The following table gives calculated values of transverse speed of sound, shear modulus and bulk modulus for 20 crystals of four elements. All values were obtained with PET-OMat-S in UPET.

```
crystal,structure,transverse speed of sound (km/s),shear modulus (GPa),bulk modulus (GPa)
TiV2Cr2N5,C2/m,4.304,111,246.62
TiCrCN,Pmmm,4.862,130,207.97
Ta2NbCr3N6,P31m,2.254,41,195.16
ZrVCo4Si4,C2/m,3.623,82,178.79
TiAlCoMo,F-43m,2.307,35,154.51
Y2AlGa3N6,P1,3.562,66,149.19
ZrWSi2Ge2,C2,3.529,103,148.23
YFeNiSi2,I-4m2,3.955,91,140.99
Al3Ga2As3N2,Cm,3.427,52,85.87
Cu3AsSeS3,R3m,2.222,23,70.44
GaInBAs3,Imm2,2.693,39,70.10
Al4In2As3P3,P3m1,3.013,34,65.49
In2Au2SnSb,R3m,0.827,6,61.69
Al3GaIn2As6,P3m1,2.690,33,58.36
AlTlAsP,Cc,2.376,31,56.61
GaIn4Sb2P3,Imm2,2.290,26,49.41
SnPb5Se3S3,C2/m,1.826,24,47.96
Cd8TeSe4S3,R3m,1.702,15,45.36
MgCdPCl,Pmm2,2.072,13,29.06
Li6VBr4Cl4,I4/mmm,2.277,16,23.91
```

TiCrCN stands at the upper end of the range, with a transverse speed of sound of 4.862 km/s, and In2Au2SnSb at the lower end, with 0.827 km/s. In general, the shear modulus increases with the transverse speed of sound, although the correspondence is not strict. One departure concerns Al3GaIn2As6 and Ta2NbCr3N6. With a transverse speed of sound of 2.690 km/s, Al3GaIn2As6 exceeds Ta2NbCr3N6 (2.254 km/s), while its shear modulus, at 33 GPa, is lower than that of Ta2NbCr3N6, at 41 GPa. The comparison of ZrVCo4Si4 with ZrWSi2Ge2 likewise departs from the trend. Here ZrVCo4Si4 exhibits the higher transverse speed of sound (3.623 km/s versus 3.529 km/s), yet its shear modulus of 82 GPa is lower than the 103 GPa found for ZrWSi2Ge2. Separating out the 3 crystals that contain titanium gives a mean transverse speed of sound of 3.824 km/s for this group and 2.608 km/s for the others.